## Computed shear modulus, density and mean nearest-neighbour distance for crystals of space group C2/m that contain palladium

For this numerical experiment the shear modulus, density and mean nearest-neighbour distance of 10 crystals of space group C2/m that contain palladium were calculated with MACE-MPA-0, using MACE 0.3.16, and the results are collected in the following table. The mean atomic mass listed for each crystal follows from its formula alone and does not come from the calculations.

```
crystal   mean atomic mass (u)  shear modulus (GPa)  density (g/cm³)  mean nearest-neighbour distance (Å)
Co4Pd                       68                93.84              9.5                                2.462
Ni3Pd                       71                81.29              9.7                                2.510
PdPt3Si8                    76                59.62              7.8                                2.400
Co3Pd2                      78                78.29             10.0                                2.543
Fe2PdPt                    103                72.33             12.1                                2.677
Al6Au5Pd                   104                20.54             10.2                                2.627
AuPd3Sn4                   124                23.03              9.6                                2.765
AgAu3Pd4                   141                42.33             14.0                                2.850
Pd3Pt2                     142                57.20             15.2                                2.786
Pd2Pt3                     160                57.19             17.1                                2.787
```

The mean atomic mass and the shear modulus broadly move in opposite directions, so that crystals whose mean atomic mass is higher usually have a lower shear modulus. One pair that departs from this trend is Pd3Pt2 and Al6Au5Pd. Although the mean atomic mass of Pd3Pt2 is higher (142 u compared with 104 u), its shear modulus of 57.20 GPa is higher than the 20.54 GPa found for Al6Au5Pd.